We ran HSE06@PBE calculations in GPAW for 8 films with (001) faces. The table shows the resulting electron affinity and minimum direct gap. All crystal structures had been relaxed with PBEsol before these calculations.

```
crystal      crystal structure                     film  electron affinity (eV)  minimum direct gap (eV)
MgZnO2(001)                  –  12 Å, Zn at the surface                     4.3                    2.889
SnF2(001)             P4_12_12                    6.2 Å                     2.6                    4.215
CaMgO4(001)             P2_1/c                    5.2 Å                     1.1                    5.072
CaO(001)             rock salt                   14.3 Å                     1.0                    4.341
ZrO2(001)             P4_2/mnm                    4.9 Å                     1.5                    4.367
AlH3(001)                 Pnnm                    8.6 Å                     3.1                    3.448
Si(001)                diamond          4.1 Å, H-capped                     3.2                    3.355
RbAuTe(001)               Pmma                   14.4 Å                     2.4                    1.458
```

The electron affinity is largest for MgZnO2(001), with 4.3 eV, and smallest for CaO(001), with 1.0 eV. Crystals with a larger electron affinity mostly have a smaller minimum direct gap. AlH3(001) is an exception. Its electron affinity is larger than that of RbAuTe(001) (3.1 eV against 2.4 eV), but its minimum direct gap is larger (3.448 eV against 1.458 eV).